Calculated band gap, density and effective electron mass for crystals of three elements

The table below lists the band gap, density and effective electron mass of 11 crystals of three elements, calculated with AM05 in SIESTA.

```
crystal,band gap (eV),density (g/cm³),electron mass (mₑ)
CuScO2 (P6_3/mmc),2.452,4.611,1.043
CaClF (P4/nmm),5.768,3.058,0.776
BaClF (P4/nmm),5.814,4.529,0.604
BaSb2O6 (P-31m),2.679,5.405,0.430
Ca3PCl3 (Pm-3m),1.768,2.380,0.423
PbSb2O6 (P-31m),1.779,6.644,0.408
Ba3Sn2O7 (I4/mmm),1.457,6.702,0.335
Ga3In5Se8 (C2),0.546,5.521,0.330
Mg3CdO4 (P3m1),1.228,3.908,0.302
CdSb2O6 (P-31m),1.120,6.296,0.205
CsPbI3 (I4/mcm),1.487,4.892,0.185
```

Of all entries, CuScO2 had the largest effective electron mass (1.043 mₑ) and CsPbI3 the smallest (0.185 mₑ). As a rule, where the band gap was larger, the effective electron mass was larger too. CsPbI3 and Ga3In5Se8 went against this trend. CsPbI3 had the larger band gap of the two (1.487 eV against 0.546 eV), yet its effective electron mass was smaller: 0.185 mₑ against 0.330 mₑ.